The following table gives the outward shift of the neighbours and maximum atomic spin moment of 12 point defects in crystals that contain oxygen, as calculated in Quantum ESPRESSO with PBE.

```
crystal     crystal structure                                                                 defect  mean outward shift of neighbours (Å)  max. spin moment of an atom (μB)
NaLiO                P6_3/mmc                                           Na vacancy, cell of 23 atoms                                 −0.09                             0.184
MnNi6O8                  R-3m                      Mn-on-Ni antisite (site 2 of 2), cell of 30 atoms                                  0.02                             3.752
KLaTi2O6                 Amm2                              O vacancy (site 3 of 3), cell of 29 atoms                                  0.04                             0.008
GeO2                 P4_2/mnm                                           Ge vacancy, cell of 23 atoms                                  0.08                             0.507
BaZrO3                 P4/mmm  Ba vacancy, +1.5% biaxial strain in the (001) plane, cell of 29 atoms                                  0.11                             0.148
Li2TaNbO6                  R3                                    Li-on-Nb antisite, cell of 40 atoms                                  0.11                             0.745
Ni3SO6                     R3                             Ni vacancy (site 2 of 3), cell of 39 atoms                                  0.13                             1.399
MnGeO3                    R3c                                    Mn-on-Ge antisite, cell of 40 atoms                                  0.14                             3.936
ZnGa2O4                spinel                                           Ga vacancy, cell of 27 atoms                                  0.18                             0.394
Li2MgMn3O8               R-3m                                           Mn vacancy, cell of 27 atoms                                  0.18                             2.333
Hf2TiGeO8                  Cm                             Hf vacancy (site 1 of 2), cell of 35 atoms                                  0.21                             0.465
La5YO9                   P3m1                             La vacancy (site 5 of 5), cell of 44 atoms                                  0.35                             0.256
```

Knowing the outward shift of the neighbours of a crystal in this table says little about its maximum atomic spin moment.